Table of formation energy, minimum optical phonon frequency, maximum zone-centre phonon frequency without LO shift and Young's modulus: crystals of three elements

Below are the formation energy, minimum optical phonon frequency, maximum zone-centre phonon frequency without LO shift and Young's modulus of 8 crystals of three elements, all calculated in GPAW at the revPBE level.

```
crystal,structure,formation energy (eV/atom),min. optical phonon at Γ (cm⁻¹),"max. phonon at Γ, no LO shift (cm⁻¹)",Young's modulus (GPa)
TlPbI3,cubic perovskite,-0.621,-35,50,13.30
RbPbI3,cubic perovskite,-1.022,-27,45,15.05
LiInTe2,P-4m2,-0.655,47,294,28.38
InAlSb2,P-4m2,-0.164,51,296,59.84
Mg4GeSn,P4/mmm,-0.200,81,293,73.85
Al2SbAs,P3m1,-0.301,58,340,80.41
Al3As2P,Imm2,-0.537,97,403,104.33
GaBP2,P3m1,-0.107,118,689,176.17
```

Broadly, minimum optical phonon frequency and Young's modulus rise together, so a higher minimum optical phonon frequency usually means a higher Young's modulus. The trend fails for Mg4GeSn against Al2SbAs. With the higher minimum optical phonon frequency (81 cm⁻¹ against 58 cm⁻¹), Mg4GeSn has the lower Young's modulus (73.85 GPa against 80.41 GPa). The Young's modulus is highest for GaBP2, at 176.17 GPa, and lowest for TlPbI3, at 13.30 GPa. In the phonon table, negative values mark imaginary frequencies, and any such value means the structure is unstable in this form.